## Results for crystals of space group P-6m2: maximum zone-centre phonon frequency without LO shift, volume per atom, elastic constant C33 and elastic constant C11

The table lists the maximum zone-centre phonon frequency without LO shift, volume per atom, elastic constant C33 and elastic constant C11 of 8 crystals of space group P-6m2, which we calculate with MACE-MPA-0 in MACE.

```
crystal,"max. phonon at Γ, no LO shift (cm⁻¹)",volume per atom (Å³),C33 (GPa),C11 (GPa)
Mn6AuIr,200,12.8,137.2,172.5
Al2Ga2Fe7,384,13.0,253.6,235.6
PdPtRu2Si2,332,13.7,369.8,263.4
Pd8SiGe3,253,15.2,139.6,166.4
Ca3ZnO4,522,15.6,163.1,105.9
Zn2TeSe,154,21.7,116.2,73.6
BaCaZn2Ge2,184,25.2,49.0,99.3
Y2Te2S,309,34.8,120.8,72.4
```

Crystals with a higher maximum zone-centre phonon frequency without LO shift mostly have a higher elastic constant C33 as well. Ca3ZnO4 and PdPtRu2Si2 go against this tendency: Ca3ZnO4 has the higher maximum zone-centre phonon frequency without LO shift (522 cm⁻¹ against 332 cm⁻¹), yet its elastic constant C33 is lower, 163.1 GPa against 369.8 GPa. The maximum zone-centre phonon frequency without LO shift is highest for Ca3ZnO4, at 522 cm⁻¹, and lowest for Zn2TeSe, at 154 cm⁻¹.